# Crystals that contain bismuth: calculated minimum optical phonon frequency, maximum zone-centre phonon frequency without LO shift and density

Here we gather the calculated minimum optical phonon frequency, maximum zone-centre phonon frequency without LO shift and density of 8 crystals that contain bismuth. Every value was obtained with MACE-MPA-0 using MACE.

```
crystal     structure  min. optical phonon at Γ (cm⁻¹)  max. phonon at Γ, no LO shift (cm⁻¹)  density (g/cm³)
Y2NbBiO7         Imma                           -130.8                                 910.7             6.24
TaPb2BiO6      P4/mmm                           -248.4                                 758.7             9.57
RbLiBi2O6          R3                             86.4                                 608.0             6.74
CuBiO2           P3m1                            -97.4                                 326.2             7.70
Li4GaIn2Bi       R-3m                             42.9                                 309.6             5.54
NaBiS2           R-3m                             89.3                                 245.6             5.02
SrPd2BiP         I4mm                            -56.0                                 216.5             8.03
GaInBi2Se6      P-6m2                            -56.0                                 205.0             6.10
```

Crystals with a higher density tend to have a lower minimum optical phonon frequency, although this is a tendency rather than a strict rule. SrPd2BiP and Y2NbBiO7 run against this tendency. SrPd2BiP has the higher density (8.03 g/cm³ against 6.24 g/cm³), while its minimum optical phonon frequency of -56.0 cm⁻¹ is higher than the -130.8 cm⁻¹ of Y2NbBiO7. The same reversal appears when RbLiBi2O6 is compared with GaInBi2Se6. The density of RbLiBi2O6, 6.74 g/cm³, is higher than that of GaInBi2Se6, 6.10 g/cm³, whereas the minimum optical phonon frequency of RbLiBi2O6 is higher, at 86.4 cm⁻¹ against -56.0 cm⁻¹. The density ranges from 5.02 g/cm³ for NaBiS2 up to 9.57 g/cm³ for TaPb2BiO6, so these two crystals mark the lowest and the highest density in the table. If we separate out the 4 crystals that contain oxygen, their mean density is 7.56 g/cm³, while the others average 6.17 g/cm³.

By convention, imaginary phonon frequencies are written in the table as negative numbers, and a structure that has them is not stable in the form shown.